# Computed maximum gap near the Fermi level, substitution energy and change in volume per atom of point defects in crystals that contain silicon

The table below lists the maximum gap near the Fermi level, substitution energy and change in volume per atom of 9 point defects in crystals that contain silicon. All values were calculated with r2SCAN+rVV10 in the unnamed code.

| crystal | crystal structure | defect | max. gap near the Fermi level (eV) | substitution energy (eV) | change in volume (%) |
|---|---|---|---|---|---|
| ZnCu2SiTe4 | I-42m | Au-doped, cell of 32 atoms | 0.409 | 1.00 | 0.198 |
| CdSiN2 | Pna2_1 | C-doped, cell of 32 atoms | 0.990 | 3.57 | 0.951 |
| SiC | P6_3mc | Pd-doped, cell of 48 atoms | 0.430 | 5.24 | 1.238 |
| CdSiP2 | I-42d | Pt-doped, cell of 40 atoms | 0.629 | 0.45 | −1.587 |
| Si3N4 | P6_3/m | C-doped, cell of 42 atoms | 2.765 | 3.66 | 0.968 |
| In2Si2O7 | Fd-3m | Cd-doped, cell of 44 atoms | 2.690 | 2.70 | 0.533 |
| SiS2 | CdI2 type | Se-doped, cell of 54 atoms | 1.571 | 0.59 | 0.558 |
| Mg2SiO4 | P-3m1 | In-doped, cell of 42 atoms | 4.829 | 7.74 | 2.550 |
| SiN2 | Pa-3 | Sn-doped, cell of 48 atoms | 5.259 | 4.78 | 2.924 |

The values of the maximum gap near the Fermi level span the interval between 0.409 eV, found for Au-doped ZnCu2SiTe4, and 5.259 eV, found for Sn-doped SiN2. As a rule, though with some deviations, the crystals whose maximum gap near the Fermi level is larger are also those whose change in volume per atom is larger. Cd-doped In2Si2O7 and Pd-doped SiC do not follow the tendency. The maximum gap near the Fermi level is 2.690 eV for Cd-doped In2Si2O7 and 0.430 eV for Pd-doped SiC, so larger for Cd-doped In2Si2O7, while the change in volume per atom of Cd-doped In2Si2O7 (0.533 %) is smaller than that of Pd-doped SiC (1.238 %). The defect energies apply to neutral defects and are referenced to atoms exchanged with the pure elements.